Calculations with MACE-MPA-0, carried out in MACE, give the substitution energy and change in volume per atom of the 9 beryllium-doped crystals listed below.

| crystal | crystal structure | defect | substitution energy (eV) | change in volume (%) |
|---|---|---|---|---|
| GaBO3 | R-3c | Be-doped, cell of 40 atoms | 1.6 | 0.91 |
| GeTe | R3m | Be-doped, cell of 32 atoms | 0.3 | 0.31 |
| AlAs | zinc blende | Be-doped, cell of 54 atoms | 0.9 | -0.36 |
| GaAlAs2 | R3m | Be-doped, cell of 32 atoms | 0.8 | -0.93 |
| Al | I4/mmm | Be-doped, cell of 36 atoms | 0.7 | -1.22 |
| GaN | wurtzite | Be-doped, cell of 36 atoms | -0.3 | -1.91 |
| ZnS | P6_3mc | Be-doped, cell of 32 atoms | -0.3 | -1.97 |
| Cu2ZnSnS4 | I-42m | Be-doped, cell of 32 atoms | -0.3 | -2.15 |
| Ti2GaAs3 | P-6m2 | Be-doped, cell of 24 atoms | 0.3 | -4.06 |

A tendency can be seen for the change in volume per atom to be larger in crystals whose substitution energy is higher. An exception to the tendency is found in Be-doped Ti2GaAs3 and Be-doped GaN, where the substitution energy is higher for Be-doped Ti2GaAs3 (0.3 eV versus -0.3 eV) while the change in volume per atom of Be-doped Ti2GaAs3 is smaller (-4.06 % versus -1.91 %). Further, the change in volume per atom of Be-doped GaAlAs2 (-0.93 %) is smaller than that of Be-doped GeTe (0.31 %), even though Be-doped GaAlAs2 has the higher substitution energy of the two, with 0.8 eV against 0.3 eV. Only neutral defects are treated. For their energies, atoms are exchanged with the pure elements.